For 17 films with (11-20) faces, the table gives the ionisation energy, electron affinity and band gap. These values come from calculations with rev-vdW-DF2, carried out in CP2K 2026.2. The crystal structures were relaxed beforehand with PBE.

| crystal | crystal structure | film | ionisation energy (eV) | electron affinity (eV) | band gap (eV) |
|---|---|---|---|---|---|
| AlBN2(11-20) | R3m | 5.7 Å | 5.39 | 3.03 | 2.357 |
| Ge5Sn(11-20) | P3m1 | 4.2 Å, H-capped | 5.12 | 3.51 | 1.604 |
| AlBPN(11-20) | P3m1 | 6.3 Å | 5.56 | 3.61 | 1.953 |
| Ga4InAs2P3(11-20) | R3m | 4.0 Å | 5.45 | 3.73 | 1.720 |
| CaGa2As2(11-20) | R-3m | 8.1 Å | 3.89 | 3.73 | 0.157 |
| Cd3TeS2(11-20) | P-3m1 | 4.0 Å | 5.77 | 3.79 | 1.982 |
| Al2GaSbAs2(11-20) | P3m1 | 4.2 Å | 5.51 | 3.82 | 1.689 |
| Zn3Cd2S5(11-20) | R3m | 4.0 Å | 6.29 | 3.91 | 2.385 |
| InAuTeSe(11-20) | R3m | 4.5 Å | 5.69 | 3.91 | 1.781 |
| Zn4CdSe5(11-20) | R3m | 6.2 Å | 5.84 | 4.17 | 1.666 |
| VAlC2(11-20) | P3m1 | 6.8 Å | 4.55 | 4.20 | 0.349 |
| SnGeSiC(11-20) | P3m1 | 7.5 Å | 4.43 | 4.26 | 0.173 |
| In5As3P2(11-20) | R3m | 8.6 Å | 5.16 | 4.29 | 0.876 |
| InBP2(11-20) | R3m | 7.4 Å | 5.19 | 4.55 | 0.643 |
| AlInAsP(11-20) | P3m1 | 6.2 Å | 5.45 | 4.64 | 0.817 |
| ScAl2InN4(11-20) | R-3m | 6.2 Å | 4.81 | 4.64 | 0.166 |
| ZnHgS2(11-20) | P3m1 | 8.0 Å | 6.08 | 4.66 | 1.420 |

No crystal in the table exceeds Zn3Cd2S5(11-20) in ionisation energy, which reaches 6.29 eV there, and none falls below CaGa2As2(11-20), at 3.89 eV. If we compare the band gap with the ionisation energy, we find that the two rise together for the most part. The tendency does not always hold. For AlBN2(11-20) the band gap is 2.357 eV, for ZnHgS2(11-20) it is 1.420 eV. The ionisation energy of AlBN2(11-20) is 5.39 eV, which is lower than the 6.08 eV of ZnHgS2(11-20). Among the crystals, 3 contain zinc. Their mean ionisation energy is 6.07 eV, whereas that of the others is 5.14 eV.